Minimum optical phonon frequency, mean nearest-neighbour distance and formation energy computed for crystals of space group C2/m

Calculated minimum optical phonon frequency, mean nearest-neighbour distance and formation energy of 9 crystals of space group C2/m (MACE-MPA-0, MACE).

```
crystal,min. optical phonon at Γ (cm⁻¹),mean nearest-neighbour distance (Å),formation energy (eV/atom)
NbCuSe3,-54.45,2.397,-0.39
Ta2Co3RhRu2,40.57,2.665,-0.23
Mn5CdS6,50.97,2.572,-0.50
Ta4Ru2N3,67.19,2.103,-0.63
Hf4ZnAl6Ag,75.14,2.759,-0.40
HfSiGe2O8,96.99,1.861,-2.45
Ta4NbMo,110.59,2.787,-0.06
CoCu4,118.44,2.515,0.10
Nb4V2C3,131.53,2.122,-0.46
```

At 131.53 cm⁻¹, the minimum optical phonon frequency of Nb4V2C3 is the highest minimum optical phonon frequency in the table. At −54.45 cm⁻¹, that of NbCuSe3 is the lowest minimum optical phonon frequency. These entries show no clear dependence of the formation energy on the minimum optical phonon frequency.

Imaginary frequencies are listed as negative numbers. Where one appears, the structure is not stable in this form.